## Calculated volume per atom and density of states near the Fermi level for crystals of space group P6_3mc

10 crystals of space group P6_3mc. Columns: volume per atom and density of states near the Fermi level. Values calculated with r2SCAN, run in VASP 6.6.1.

```
crystal  volume per atom (Å³)  DOS within 0.2 eV of the Fermi level (states/eV per atom)
LiScGe                 17.133                                                        0.2
TaRuCN                 12.569                                                        0.2
Ge3Sn                  25.827                                                        0.0
LuCdGe                 21.087                                                        0.4
RuMoCN                 10.364                                                        0.7
LiYGe                  19.990                                                        0.1
CrRuCN                  9.177                                                        0.7
CuS                    17.224                                                        0.8
VRuCN                   9.566                                                        0.6
YAgSn                  23.802                                                        0.1
```

- Of all entries, Ge3Sn has the largest volume per atom and CrRuCN the smallest (25.827 Å³ and 9.177 Å³).
- Crystals with a larger volume per atom mostly have a lower density of states near the Fermi level.
- Counterexample: volume per atom of CuS is larger than that of VRuCN (17.224 Å³, 9.566 Å³), yet the density of states near the Fermi level of CuS is higher (0.8 states/eV per atom, 0.6 states/eV per atom).
- 4 crystals contain carbon. Their mean volume per atom is 10.419 Å³, against 20.844 Å³ for the rest.